Crystals of space group R3: density of states near the Fermi level and formation energy

Let's look at 13 crystals of space group R3. We use SIESTA with PBE to calculate their density of states near the Fermi level and formation energy, and the table sums them up. The mean atomic mass in the table doesn't come from the calculations. We get it straight from the formula.

| crystal | DOS within 0.2 eV of the Fermi level (states/eV per atom) | formation energy (eV/atom) | mean atomic mass (u) |
|---|---|---|---|
| FeCo3Si3Ge | 0.60 | -0.4046 | 48.7 |
| VCo3Si3Ge | 0.98 | -0.3503 | 48.1 |
| Ti2CrNiO6 | 0.55 | -2.4266 | 30.2 |
| V3NiSi4 | 0.73 | -0.4353 | 40.5 |
| MnSnSe3 | 0.42 | -0.4076 | 82.1 |
| Co3PtSi3Ge | 0.46 | -0.3688 | 66.1 |
| Co3MoSi3Ge | 0.79 | -0.3154 | 53.7 |
| Co3WSi3Ge | 0.78 | -0.2513 | 64.7 |
| Nb3AlPtMo3 | 1.24 | -0.2472 | 98.6 |
| TiRu2BiO6 | 0.75 | -1.4101 | 55.5 |
| Ni4Si3Ge | 0.36 | -0.3094 | 49.0 |
| AgAu3Sn4 | 0.44 | -0.0462 | 146.7 |
| Co3PdSi4 | 0.44 | -0.4778 | 49.4 |

Of all these crystals, Ni4Si3Ge shows the lowest density of states near the Fermi level at 0.36 states/eV per atom, while Nb3AlPtMo3 reaches 1.24 states/eV per atom, the highest density of states near the Fermi level here. Knowing the formation energy of a crystal here tells us little about its density of states near the Fermi level. Compare Co3WSi3Ge and Nb3AlPtMo3. Their formation energy is nearly equal (-0.2513 eV/atom and -0.2472 eV/atom), while their density of states near the Fermi level is clearly apart (0.78 states/eV per atom and 1.24 states/eV per atom).